Table of surface energy, ionisation energy, electron affinity and band gap for films that contain tellurium

Calculations with PBEsol in VASP 6.6.1 give the surface energy, ionisation energy, electron affinity and band gap listed below for 9 films that contain tellurium.

| crystal | crystal structure | film | surface energy (J/m²) | ionisation energy (eV) | electron affinity (eV) | band gap (eV) |
|---|---|---|---|---|---|---|
| ZnSnTeSe(11-20) | R3m | 8.1 Å | 0.15 | 4.74 | 3.74 | 1.0 |
| Ge2SnTe2Se(11-20) | P3m1 | 6.3 Å | 0.45 | 4.65 | 4.29 | 0.4 |
| MnCdTe2(11-20) | P3m1 | 6.8 Å | 0.32 | 4.85 | 4.49 | 0.4 |
| HgCdTe2(110) | Pmc2_1 | 8.0 Å | 0.18 | 5.10 | 4.10 | 1.0 |
| InCuTe2(110) | I-42d | 6.5 Å | 0.35 | 4.84 | 4.58 | 0.3 |
| ZnCd2Te3(100) | I-4m2 | 4.5 Å | 0.25 | 5.30 | 3.31 | 2.0 |
| Cd2TeSe(11-20) | P3m1 | 13.3 Å | 0.23 | 5.41 | 4.29 | 1.1 |
| CdHg4Te5(100) | I-4m2 | 6.9 Å | 0.22 | 4.92 | 4.13 | 0.8 |
| CdAg2SiTe4(100) | I-42m | 12.5 Å | 0.45 | 5.44 | 4.63 | 0.8 |

The largest electron affinity in the table belongs to CdAg2SiTe4(100), at 4.63 eV, and the smallest to ZnCd2Te3(100), at 3.31 eV. In most cases, the crystals with a higher surface energy are also those with a larger electron affinity. An exception is found in ZnCd2Te3(100) and HgCdTe2(110): although the surface energy of ZnCd2Te3(100) is higher (0.25 J/m² against 0.18 J/m²), its electron affinity is smaller than that of HgCdTe2(110) (3.31 eV against 4.10 eV).